# Calculated minimum optical phonon frequency and lattice parameter a of crystals of the Cu3Au type

Here you'll find 7 crystals of the Cu3Au type. For each, the minimum optical phonon frequency and lattice parameter a were calculated with rev-vdW-DF2 in CP2K.

| crystal | min. optical phonon at Γ (cm⁻¹) | a (Å) |
|---|---|---|
| YGa3 | -35.47 | 4.27 |
| Ir3Pb | 46.88 | 4.05 |
| YSn3 | 70.84 | 4.76 |
| AlIr3 | 90.03 | 3.85 |
| YPt3 | 119.71 | 4.10 |
| Sc3Zn | 120.91 | 4.36 |
| YPd3 | 124.79 | 4.10 |

In this table, the lattice parameter a and the minimum optical phonon frequency don't seem to be related in any clear way. YPd3 comes out on top for minimum optical phonon frequency with 124.79 cm⁻¹, while YGa3 sits at the bottom with -35.47 cm⁻¹. Heads-up on the phonon frequencies: negative entries mark imaginary frequencies, which show that the structure is unstable in this form.